### Table of densities of states near the Fermi level for crystals that contain selenium

The table below lists the densities of states near the Fermi level of 8 crystals that contain selenium, as I calculated them with LDA in GPAW. All calculations start from structures that I relaxed earlier with r2SCAN+D3(BJ). The mean atomic mass in the table is not a calculated result. It follows from the formula.

```
crystal	mean atomic mass (u)	DOS within 0.2 eV of the Fermi level (states/eV per atom)
NbTlTe2Se2 (P-6m2)	118.40	1.1
TaPtSe4 (P-3m1)	115.32	0.4
HfTaSe4 (P-3m1)	112.55	0.4
Hf2TiSe6 (P-3m1)	97.63	0.2
LuTaSe2S2 (Pm)	96.33	0.1
Ti3Te5Se (R3)	95.62	0.5
ZrSe2 (I4_1/amd)	83.06	0.1
GeSeS (P2_1/m)	61.22	0.1
```

In most pairs of crystals, the one with the higher density of states near the Fermi level also has the higher mean atomic mass. One deviation concerns Ti3Te5Se and Hf2TiSe6: with 0.5 states/eV per atom against 0.2 states/eV per atom, Ti3Te5Se has the higher density of states near the Fermi level, yet its mean atomic mass, 95.62 u, is lower than the 97.63 u of Hf2TiSe6.